### Computed density of states near the Fermi level, volume per atom and band gap for crystals that contain potassium

The table lists the density of states near the Fermi level, volume per atom and band gap of 14 crystals that contain potassium. All values were calculated with PBEsol in VASP 6.6.1.

```
crystal	structure	DOS within 0.2 eV of the Fermi level (states/eV per atom)	volume per atom (Å³)	band gap (eV)
K2CoF4	I4/mmm	0.7	15.102	0.000
KHgI3	cubic perovskite	0.2	40.946	0.000
KC2	I4/mmm	1.3	21.900	0.000
KNiS6I	P312	0.6	25.652	0.000
K2ZrMoO6	P4/mmm	0.1	13.164	0.000
KLaTiBiO6	F-43m	0.2	13.715	0.000
KScNb2O6	Amm2	0.3	12.795	0.000
KBiO3	cubic perovskite	0.4	15.012	0.000
KHgBr3	cubic perovskite	0.2	33.423	0.000
KYCrO3	Imm2	0.4	13.196	0.000
KScNb2O6	P4/mmm	0.5	12.747	0.000
KVAs	P4/nmm	0.9	26.808	0.000
KFeF3	cubic perovskite	0.8	13.629	0.000
KAuO2	P-3m1	0.5	15.263	0.000
```

By volume per atom, KHgI3 comes out on top with 40.946 Å³ and KScNb2O6 (P4/mmm) at the bottom with 12.747 Å³. There is no obvious link between the volume per atom and the density of states near the Fermi level here.